Calculated maximum zone-centre phonon frequency without LO shift, density of states near the Fermi level and lattice parameter a for a set of crystals with the rock-salt structure

For 17 crystals with the rock-salt structure, the maximum zone-centre phonon frequency without LO shift, density of states near the Fermi level and lattice parameter a listed in the table are results of calculations carried out with SIESTA 5.4.2 at the PW91 level.

| crystal | max. phonon at Γ, no LO shift (cm⁻¹) | DOS within 0.2 eV of the Fermi level (states/eV per atom) | a (Å) |
|---|---|---|---|
| ScN | 290 | 0.0 | 4.514 |
| TiC | 509 | 0.1 | 4.341 |
| ZrC | 423 | 0.2 | 4.716 |
| SiC | 401 | 0.2 | 4.081 |
| ZrSi | 350 | 0.2 | 5.407 |
| TiSi | 387 | 0.3 | 5.106 |
| HfN | 464 | 0.3 | 4.547 |
| TaC | 538 | 0.3 | 4.486 |
| ZrN | 480 | 0.3 | 4.606 |
| NbC | 519 | 0.4 | 4.492 |
| AlAs | 175 | 0.4 | 5.330 |
| TiN | 509 | 0.4 | 4.257 |
| SnC | 180 | 0.5 | 4.881 |
| ZrAs | 222 | 0.5 | 5.487 |
| GaAs | 104 | 0.6 | 5.428 |
| TiB | 512 | 0.6 | 4.531 |
| MoC | 382 | 0.7 | 4.381 |

SiC has the smallest lattice parameter a in the table, 4.081 Å, whereas that of ZrAs, 5.487 Å, is the largest. Taken together, the entries show the maximum zone-centre phonon frequency without LO shift falling as the lattice parameter a grows in most cases, so that a larger lattice parameter a mostly goes with a lower maximum zone-centre phonon frequency without LO shift.

A counterexample is provided by TiB, whose lattice parameter a is larger than that of SiC (4.531 Å against 4.081 Å) while its maximum zone-centre phonon frequency without LO shift is higher (512 cm⁻¹ against 401 cm⁻¹). Likewise, ZrN has a larger lattice parameter a than MoC, with 4.606 Å against 4.381 Å, but its maximum zone-centre phonon frequency without LO shift of 480 cm⁻¹ is nonetheless higher than that of MoC, which is 382 cm⁻¹. A mean lattice parameter a of 5.415 Å is found for the 3 crystals that contain arsenic, whereas the others reach an average of 4.596 Å.